I calculated the minimum direct gaps of 13 crystals of three elements with HSE06 in VASP, and the results are in the table below. The structures used here come from an earlier relaxation with PBE, not with the method used for these values. Unlike the other columns, the mean atomic mass was not calculated but taken from the formula.

```
crystal           minimum direct gap (eV)  mean atomic mass (u)
Cd4Te3Se (P-43m)                     1.30                113.93
Mg2PbSe3 (P-3m1)                     1.91                 82.12
TaBiO4 (P-4m2)                       2.45                 75.65
Al4Sb3As (P-43m)                     1.57                 68.52
Na3I2Cl (P-3m1)                      4.34                 59.70
BiVO4 (Pbcn)                         3.81                 53.99
InBP2 (P-4m2)                        1.19                 46.89
MoTe2O9 (P-3m1)                      1.77                 41.26
NbAsO4 (Cmcm)                        2.33                 38.64
Na2TiCl6 (Fm-3m)                     3.36                 34.06
Sc7InN8 (P2/m)                       1.43                 33.85
CaTi2O5 (Pmmn)                       4.70                 26.98
Li7Ag2N3 (R-3m)                      2.17                 25.53
```

Comparing the minimum direct gap with the mean atomic mass, there is no clear relation between them for this set of crystals. The smallest minimum direct gap belongs to InBP2, at 1.19 eV. The largest belongs to CaTi2O5, at 4.70 eV.